For 16 films with (110) faces that contain nickel, the work function and maximum atomic spin moment were calculated with PBE. The program used was GPAW. The table below shows the results.

```
crystal         crystal structure                     film  work function (eV)  max. spin moment of an atom (μB)
MnZn2Ni3(110)                   –  12 Å, Mn at the surface               4.491                              3.71
Fe2NiRu(110)               P4/mmm                    8.4 Å               4.752                              2.89
Co3NiB2(110)                 Fmm2                    5.4 Å               4.666                              1.66
Mn2NiAg(110)               P4/mmm                    8.1 Å               4.253                              3.80
Fe3Ni5Cu2(110)                  –   9 Å, Cu at the surface               4.680                              2.76
NiCu(110)               CsCl type                    4.0 Å               4.918                              0.48
Al5Fe2Ni7(110)                  –  14 Å, Fe at the surface               4.698                              3.01
MnNi2Ge(110)              Heusler                    6.2 Å               4.569                              3.72
Al2FeNi3(110)                   –  12 Å, Fe at the surface               4.702                              3.00
CoNiCu(110)                  I4mm                    5.3 Å               4.692                              1.87
FeNi(110)                  P4/mmm                    8.9 Å               4.567                              2.91
MnFeNi2(110)               P4/mmm                    3.7 Å               4.529                              3.72
Ni5Pt(110)                   Pmmm                    8.4 Å               5.162                              0.79
MnNi(110)               CsCl type                   10.3 Å               4.601                              3.64
LiMnNi(110)                     –   8 Å, Li at the surface               3.453                              3.52
Fe2NiPt(110)                 Pmmm                    6.4 Å               4.933                              2.90
```

Mn2NiAg(110) has the largest maximum atomic spin moment, 3.80 μB. NiCu(110) has the smallest, 0.48 μB. Crystals with a larger work function mostly have a smaller maximum atomic spin moment. This is a tendency, not a strict rule.

The tendency does not hold for Al2FeNi3(110) and Co3NiB2(110). For Al2FeNi3(110), the work function is 4.702 eV and the maximum atomic spin moment is 3.00 μB. For Co3NiB2(110), they are 4.666 eV and 1.66 μB. So Al2FeNi3(110) has the larger work function but the larger maximum atomic spin moment. MnNi2Ge(110) and LiMnNi(110) break the tendency too. The work function of MnNi2Ge(110) is larger, at 4.569 eV compared with 3.453 eV for LiMnNi(110), but its maximum atomic spin moment is larger, at 3.72 μB compared with 3.52 μB. For the 6 crystals that contain manganese, the mean maximum atomic spin moment is 3.69 μB, compared with 2.23 μB for the others.